# Results for films with (10-10) faces: surface energy, mean nearest-neighbour distance and work function

Calculations with PBE in Quantum ESPRESSO provided the surface energy, mean nearest-neighbour distance and work function of 11 films with (10-10) faces, which are listed in the table below.

```
crystal,crystal structure,film,surface energy (J/m²),mean nearest-neighbour distance (Å),work function (eV)
MnZnTe2(10-10),P-3m1,10.7 Å,0.3,2.837,4.8
LiAg(10-10),NiAs type,7.6 Å,0.7,2.729,3.4
NiCu2Ag(10-10),P-3m1,6.9 Å,1.1,2.507,4.8
VP(10-10),NiAs type,10.9 Å,1.6,2.360,4.8
ZrAl2(10-10),P6_3/mmc,13.7 Å,1.7,2.758,3.8
CuPt(10-10),R-3m,5.5 Å,1.8,2.591,5.1
Ti(10-10),P6/mmm,6.6 Å,2.5,2.593,3.6
NbAl2Ru3(10-10),P-3m1,3.8 Å,2.6,2.531,4.6
Hf3CN2(10-10),P-3m1,5.6 Å,2.7,2.078,3.9
Ti3CN2(10-10),P-3m1,7.9 Å,3.0,1.986,3.9
V2AlC(10-10),P6_3/mmc,7.6 Å,3.1,2.158,4.0
```

The mean nearest-neighbour distance ranges from 1.986 Å for Ti3CN2(10-10) to 2.837 Å for MnZnTe2(10-10). A crystal with a larger mean nearest-neighbour distance usually has a lower surface energy, with some exceptions.

The trend does not hold for Ti(10-10) and NiCu2Ag(10-10). Although the mean nearest-neighbour distance of Ti(10-10) is larger, at 2.593 Å compared with 2.507 Å, its surface energy is higher: 2.5 J/m² against 1.1 J/m². NiCu2Ag(10-10) and NbAl2Ru3(10-10) differ little in mean nearest-neighbour distance (2.507 Å and 2.531 Å) but markedly in surface energy (1.1 J/m² and 2.6 J/m²).